The following table reports the onset of strong absorption, median optical transition energy and formation energy of 11 crystals of space group I-42d. All values were computed at the r2SCAN level with VASP 6.6.1.

| crystal | onset of absorption above 10 per μm (eV) | median optical transition energy (eV) | formation energy (eV/atom) |
|---|---|---|---|
| Zn2SiO4 | 5.0 | 11.63 | -2.276 |
| Zn2GeO4 | 4.0 | 10.18 | -1.762 |
| AlCuS2 | 3.4 | 6.86 | -0.986 |
| AlAgSe2 | 3.3 | 5.85 | -0.743 |
| CuBSe2 | 2.7 | 5.03 | -0.192 |
| MgSiP2 | 3.1 | 5.02 | -0.526 |
| ScAgS2 | 2.8 | 4.94 | -1.298 |
| MgGeP2 | 2.5 | 4.70 | -0.400 |
| MgSiAs2 | 2.6 | 4.54 | -0.425 |
| InAgSe2 | 2.0 | 4.17 | -0.534 |
| GePbP2 | 1.3 | 2.48 | 0.075 |

The formation energy ranges from -2.276 eV/atom for Zn2SiO4 to 0.075 eV/atom for GePbP2. The data indicate an inverse tendency: where the formation energy is higher, the onset of strong absorption is mostly lower. Not all crystals follow this pattern. The formation energy is higher for CuBSe2 (-0.192 eV/atom) than for InAgSe2 (-0.534 eV/atom), whereas the onset of strong absorption of CuBSe2 (2.7 eV) is higher than that of InAgSe2 (2.0 eV).